Table of density and band gap for crystals that contain fluorine

In this experiment 11 crystals that contain fluorine were calculated with LDA in CP2K, and their density and band gap are set out below.

| crystal | density (g/cm³) | band gap (eV) |
|---|---|---|
| NaBF4 (Cmcm) | 2.767 | 8.1 |
| CuSbI2F2 (P4mm) | 6.089 | 0.0 |
| Sn2INF4 (Pmmm) | 4.278 | 0.0 |
| CsCdF3 (cubic perovskite) | 5.842 | 3.0 |
| LaH2F (P6/mmm) | 3.975 | 1.7 |
| AgF (rock salt) | 7.567 | 0.0 |
| Sb4N3F3 (C2/m) | 6.454 | 0.0 |
| AlCuF4 (P-43m) | 3.606 | 0.4 |
| ZnCd2Br4F2 (Immm) | 4.559 | 1.6 |
| AlF3 (ReO3 type) | 3.075 | 7.6 |
| NiSb2F12 (P-1) | 4.922 | 1.1 |

The density and the band gap broadly run against each other: crystals whose density is higher mostly have a smaller band gap. CsCdF3 and AlCuF4 do not fit the pattern. With 5.842 g/cm³, CsCdF3 has a higher density than AlCuF4 with 3.606 g/cm³, yet the band gap of CsCdF3 (3.0 eV) is larger than that of AlCuF4 (0.4 eV). The same holds for NiSb2F12 relative to Sn2INF4. Its density is higher (4.922 g/cm³ against 4.278 g/cm³), while its band gap is larger (1.1 eV against 0.0 eV).